# Band gap, ionisation energy and electron affinity of films with (110) faces

For 10 films with (110) faces, the table gives the band gap, ionisation energy and electron affinity. These values come from calculations with PBE+D3, carried out in VASP 6.6.1. For the structures themselves we relied on a previous relaxation with PBE.

```
crystal,crystal structure,film,band gap (eV),ionisation energy (eV),electron affinity (eV)
RbKCl2(110),P4/mmm,19.7 Å,4.8,6.06,1.29
SiCO4(110),C222_1,13.5 Å,3.1,8.66,5.54
NaS2(110),I-42d,6.9 Å,2.0,5.34,3.34
SiC(110),zinc blende,"10.8 Å, H-capped",1.8,5.08,3.26
MgZnO2(110),P4/mmm,8.6 Å,1.2,4.59,3.42
CuBr(110),zinc blende,12.1 Å,1.2,5.21,4.04
GaCuSe2(110),I-42d,8.0 Å,1.0,5.15,4.16
CuInS2(110),I-42d,7.9 Å,0.7,5.09,4.41
InCuSe2(110),I-42d,8.3 Å,0.6,5.02,4.41
InSb(110),zinc blende,11.7 Å,0.5,4.53,4.03
```

No crystal in the table exceeds SiCO4(110) in ionisation energy, which reaches 8.66 eV there, and none falls below InSb(110), at 4.53 eV. There is a tendency here: where the band gap is larger, the ionisation energy is mostly higher as well. One exception is MgZnO2(110) compared with CuInS2(110). Although the band gap of MgZnO2(110) is larger, at 1.2 eV against 0.7 eV, its ionisation energy of 4.59 eV is lower than the 5.09 eV of CuInS2(110).